## Computed density of states near the Fermi level and work function across sheets that contain tellurium

Using CP2K with optB88-vdW, we computed the density of states near the Fermi level and work function for a set of 6 sheets that contain tellurium, listed in the table that follows. Before these calculations, all structures had been relaxed with PBE+D3(BJ).

| crystal | form | DOS within 0.2 eV of the Fermi level (states/eV per atom) | work function (eV) |
|---|---|---|---|
| ZrTiPTe2 | 2 layers | 0.457 | 5.09 |
| ZrTe2 | parallel, Te over a deeper Te | 0.300 | 5.04 |
| HfTeS2 | 2 layers | 0.124 | 4.76 |
| WMoTe4 | 2 layers | 0.223 | 4.48 |
| TaTe2 | single layer | 0.692 | 3.87 |
| WTe2 | single layer | 0.163 | 3.82 |

The largest work function belongs to ZrTiPTe2 and the smallest work function to WTe2, with 5.09 eV and 3.82 eV respectively. Sorting by work function leaves the density of states near the Fermi level without a clear pattern. Close in work function (3.87 eV and 3.82 eV), TaTe2 and WTe2 still end up well apart in density of states near the Fermi level (0.692 states/eV per atom and 0.163 states/eV per atom).